**Mean nearest-neighbour distance, formation energy and density in crystals of space group I4/mmm that contain sulfur from calculations**

I calculated the mean nearest-neighbour distance, formation energy and density of 10 crystals of space group I4/mmm that contain sulfur with PBEsol. The program used was CP2K. The results are collected in the table. The mean atomic mass depends only on the chemical formula. It is therefore not a calculated property.

\begin{tabular}{lrrrr}
\hline
crystal & mean atomic mass (u) & mean nearest-neighbour distance (Å) & formation energy (eV/atom) & density (g/cm³) \\
\hline
Ba2HfSe2S2 & 96.5 & 2.7487 & -1.970 & 5.622 \\
Hf3Nb2S10 & 69.5 & 2.6207 & -1.087 & 6.153 \\
SnPb4S5 & 110.8 & 2.9436 & -0.568 & 7.056 \\
Ta2S5 & 74.6 & 2.3115 & -0.541 & 3.709 \\
Cd2Sn2PbS5 & 83.0 & 2.7053 & -0.532 & 5.876 \\
CdPb3Se2S2 & 119.5 & 2.8894 & -0.519 & 7.476 \\
Sn4PbS5 & 84.2 & 2.8944 & -0.517 & 5.585 \\
Cd3PbSe2S2 & 95.8 & 2.7771 & -0.498 & 6.920 \\
Hg2Sn2PbS5 & 100.6 & 2.7273 & -0.348 & 7.084 \\
TlCu2S2 & 79.1 & 2.5207 & -0.287 & 7.060 \\
\hline
\end{tabular}

Of all crystals in the table, SnPb4S5 has the largest mean nearest-neighbour distance, at 2.9436 Å. Ta2S5 has the smallest mean nearest-neighbour distance, at 2.3115 Å. In most cases, a larger mean nearest-neighbour distance goes with a higher mean atomic mass. The trend does not hold for Sn4PbS5 and Hg2Sn2PbS5. Sn4PbS5 has a mean nearest-neighbour distance of 2.8944 Å, while Hg2Sn2PbS5 has 2.7273 Å. However, Sn4PbS5 has a mean atomic mass of 84.2 u, which is lower than the 100.6 u of Hg2Sn2PbS5. In mean nearest-neighbour distance, CdPb3Se2S2 and Sn4PbS5 are very close, at 2.8894 Å and 2.8944 Å. In mean atomic mass, they are far apart, at 119.5 u and 84.2 u.